Exercise: comparing minimum direct gap, birefringence and shear modulus across crystals of four elements

For this exercise, 6 crystals of four elements were calculated with PBEsol in VASP, and the table gives their minimum direct gap, birefringence and shear modulus.

| crystal | structure | minimum direct gap (eV) | birefringence, extraordinary less ordinary index | shear modulus (GPa) |
|---|---|---|---|---|
| ScAl2GaN4 | R-3m | 2.14 | −0.05 | 168.59 |
| Sc3Zn2GaO8 | R-3m | 2.92 | −0.03 | 73.05 |
| Sr2SiGeO6 | Fm-3m | 1.29 | 0.00 | 141.37 |
| K2TaBiO6 | Fm-3m | 0.63 | 0.00 | 100.70 |
| Sc4ZnCdO8 | F-43m | 2.98 | 0.00 | 64.22 |
| K3Mo2IO7 | P6_3/mmc | 2.81 | 0.02 | 8.38 |

On the whole, the birefringence decreases as the shear modulus increases. A case that runs against it is Sr2SiGeO6, whose shear modulus of 141.37 GPa exceeds the 73.05 GPa of Sc3Zn2GaO8, while its birefringence of 0.00 is higher than the value for Sc3Zn2GaO8, -0.03. The shear modulus ranges from 8.38 GPa for K3Mo2IO7 up to 168.59 GPa for ScAl2GaN4. The calculations say nothing about whether each of these crystals can be made. Some of them exist only on paper so far.